**Table of density, minimum direct gap and volume per atom for crystals of space group I-42m**

Calculations with PBEsol in Quantum ESPRESSO gave the density, minimum direct gap and volume per atom of 12 crystals of space group I-42m, which are collected in this table.

```json
[
  {"crystal": "LaYSc2O6", "density (g/cm³)": 5.487, "minimum direct gap (eV)": 3.264, "volume per atom (Å³)": 12.5},
  {"crystal": "CsLaSn2O6", "density (g/cm³)": 7.238, "minimum direct gap (eV)": 1.034, "volume per atom (Å³)": 13.9},
  {"crystal": "NaLaTi2O6", "density (g/cm³)": 5.155, "minimum direct gap (eV)": 2.106, "volume per atom (Å³)": 11.4},
  {"crystal": "HfZnAu2S4", "density (g/cm³)": 7.316, "minimum direct gap (eV)": 1.051, "volume per atom (Å³)": 21.7},
  {"crystal": "MgCd2HgS4", "density (g/cm³)": 4.928, "minimum direct gap (eV)": 1.088, "volume per atom (Å³)": 24.3},
  {"crystal": "ScZn2CuS4", "density (g/cm³)": 3.866, "minimum direct gap (eV)": 1.936, "volume per atom (Å³)": 19.7},
  {"crystal": "Si7Sn", "density (g/cm³)": 3.043, "minimum direct gap (eV)": 0.501, "volume per atom (Å³)": 21.5},
  {"crystal": "In2CdSe4", "density (g/cm³)": 5.601, "minimum direct gap (eV)": 0.662, "volume per atom (Å³)": 27.9},
  {"crystal": "Ag3AsS4", "density (g/cm³)": 4.987, "minimum direct gap (eV)": 0.191, "volume per atom (Å³)": 21.9},
  {"crystal": "Li2ZnSnS4", "density (g/cm³)": 3.265, "minimum direct gap (eV)": 1.746, "volume per atom (Å³)": 20.7},
  {"crystal": "K3VO4", "density (g/cm³)": 2.441, "minimum direct gap (eV)": 3.834, "volume per atom (Å³)": 19.7},
  {"crystal": "ZnTl2GeSe4", "density (g/cm³)": 7.152, "minimum direct gap (eV)": 0.215, "volume per atom (Å³)": 25.0}
]
```

No crystal in the table had a minimum direct gap above that of K3VO4, which was 3.834 eV, or below that of Ag3AsS4, which was 0.191 eV. Where the minimum direct gap was larger, the volume per atom was usually smaller. One counterexample was MgCd2HgS4, whose minimum direct gap of 1.088 eV was larger than that of Si7Sn, at 0.501 eV. Its volume per atom, 24.3 Å³, was nevertheless larger than the 21.5 Å³ found for Si7Sn. Although CsLaSn2O6 and HfZnAu2S4 were almost equal in minimum direct gap (1.034 eV and 1.051 eV), their volume per atom was not: 13.9 Å³ for CsLaSn2O6 and 21.7 Å³ for HfZnAu2S4. Averaged over the 4 crystals that contain oxygen, the minimum direct gap was 2.559 eV. For the rest it was 0.924 eV.